## Point defects in crystals that contain sulfur and their calculated distance to the site's neighbours, change in volume per atom, density of states near the Fermi level and substitution energy

For 11 point defects in crystals that contain sulfur, the distance to the site's neighbours, change in volume per atom, density of states near the Fermi level and substitution energy were calculated with r2SCAN, using VASP, and are collected in the table that follows.

```
crystal,crystal structure,defect,mean distance to neighbours (Å),change in volume (%),DOS within 0.4 eV of the Fermi level (states/eV per atom),substitution energy (eV)
Co2NiS4,spinel,"Fe-doped, cell of 28 atoms",2.12,-0.1,0.57,0.896
Ni3S4,Fd-3m,"Cr-doped, cell of 28 atoms",2.13,0.6,0.59,0.304
TaBiSN2,P-6m2,"Cd-doped, cell of 30 atoms",2.35,-0.8,0.18,-0.600
InCuTeS,R3m,"Ni-doped, cell of 28 atoms",2.38,-0.7,0.28,0.189
Cu3AsS4,P-43m,"Sn-doped, cell of 32 atoms",2.44,1.3,0.37,-1.298
Hg2TeS,R3m,"As-doped, cell of 28 atoms",2.56,-1.9,0.18,0.798
MoSn3S8,R-3m,"Sb-doped, cell of 24 atoms",2.62,0.7,0.39,0.302
PdSbS,P2_13,"Sn-doped, cell of 24 atoms",2.63,-0.4,0.37,-0.193
V5S4,I4/m,"Sn-doped, cell of 27 atoms",2.66,4.2,0.66,5.181
PaSO,half-Heusler,"As-doped, cell of 24 atoms",2.74,2.1,1.33,2.061
In3Bi3S8,R-3m,"Pb-doped, cell of 28 atoms",2.96,1.4,0.19,-0.330
```

A general tendency may be observed here: the larger the change in volume per atom, the higher, as a rule, the density of states near the Fermi level. Consider, as a counterexample, Pb-doped In3Bi3S8 and Fe-doped Co2NiS4. The change in volume per atom is 1.4 % for Pb-doped In3Bi3S8 and -0.1 % for Fe-doped Co2NiS4, whereas the density of states near the Fermi level is 0.19 states/eV per atom and 0.57 states/eV per atom, so the density of states near the Fermi level of Pb-doped In3Bi3S8 is lower despite its larger change in volume per atom. A further exception should be recorded. Of Sn-doped Cu3AsS4 and Cr-doped Ni3S4, it is Sn-doped Cu3AsS4 that has the larger change in volume per atom (1.3 %, compared with 0.6 % for Cr-doped Ni3S4). Nevertheless, its density of states near the Fermi level is lower, with 0.37 states/eV per atom for Sn-doped Cu3AsS4 and 0.59 states/eV per atom for Cr-doped Ni3S4. The energies quoted are those of neutral defects, for atoms exchanged with the pure elements.